### Computed density and effective electron mass across crystals of space group I4/m that contain oxygen

Calculated with PBE in VASP, the density and effective electron mass of 8 crystals of space group I4/m that contain oxygen are collected in the table below.

| crystal | density (g/cm³) | electron mass (mₑ) |
|---|---|---|
| Sr2TaGaO6 | 6.8 | 1.390 |
| Ca2TiSnO6 | 4.7 | 0.684 |
| Sr2TiSnO6 | 5.6 | 0.584 |
| Ca2TaSbO6 | 5.7 | 0.561 |
| Sr2ZrSnO6 | 5.7 | 0.495 |
| TiSnPb2O6 | 8.6 | 0.379 |
| Sr2HfSnO6 | 6.8 | 0.378 |
| SnO2 | 5.3 | 0.296 |

No clear relation between density and effective electron mass shows up in this table. Density increases at every step of the series Sr2TiSnO6 5.6 g/cm³, Sr2ZrSnO6 5.7 g/cm³, Sr2HfSnO6 6.8 g/cm³, where a single element moves down its group.